### Computed density of states near the Fermi level, maximum atomic spin moment and work function for films that contain nickel

This section records the density of states near the Fermi level, maximum atomic spin moment and work function calculated for 9 films that contain nickel. All values came from BLYP calculations carried out in SIESTA. These calculations were based on structures that had earlier been relaxed with PBE.

\begin{tabular}{lrrrrr}
\hline
crystal & crystal structure & film & DOS within 0.2 eV of the Fermi level (states/eV per atom) & max. spin moment of an atom (μB) & work function (eV) \\
\hline
Ni2Pd(100) & Immm & 5.3 Å & 1.990 & 0.855 & 3.982 \\
NiPt(100) & – & 9 Å, Pt at the surface & 1.633 & 0.822 & 4.932 \\
Ni2PdPt(100) & – & 9 Å, Pd at the surface & 1.531 & 0.862 & 4.623 \\
Ni2CuPt(100) & – & 9 Å, Cu at the surface & 1.308 & 0.699 & 4.333 \\
FeCo2Ni2Ru(001) & – & 12 Å, Ru at the surface & 1.285 & 2.754 & 4.697 \\
FeCo2Ni2Mo(001) & – & 12 Å, Mo at the surface & 1.191 & 2.771 & 4.305 \\
FeCo2Ni2Pd(001) & – & 12 Å, Pd at the surface & 1.046 & 2.756 & 4.669 \\
FeNi3(111) & Cu3Au type & 6.1 Å & 0.913 & 2.961 & 4.527 \\
FeCoNi(001) & – & 12 Å, Fe at the surface & 0.913 & 2.887 & 4.408 \\
\hline
\end{tabular}

The maximum atomic spin moment and the density of states near the Fermi level generally moved in opposite directions: a larger maximum atomic spin moment mostly went with a lower density of states near the Fermi level. One exception was Ni2Pd(100), whose maximum atomic spin moment of 0.855 μB was larger than the 0.699 μB of Ni2CuPt(100), while its density of states near the Fermi level, 1.990 states/eV per atom, was higher than that of Ni2CuPt(100), 1.308 states/eV per atom. With almost the same maximum atomic spin moment (0.855 μB against 0.862 μB), Ni2Pd(100) and Ni2PdPt(100) still differed markedly in density of states near the Fermi level (1.990 states/eV per atom against 1.531 states/eV per atom). The 5 crystals that contain iron had a mean maximum atomic spin moment of 2.826 μB, compared with 0.809 μB for the others.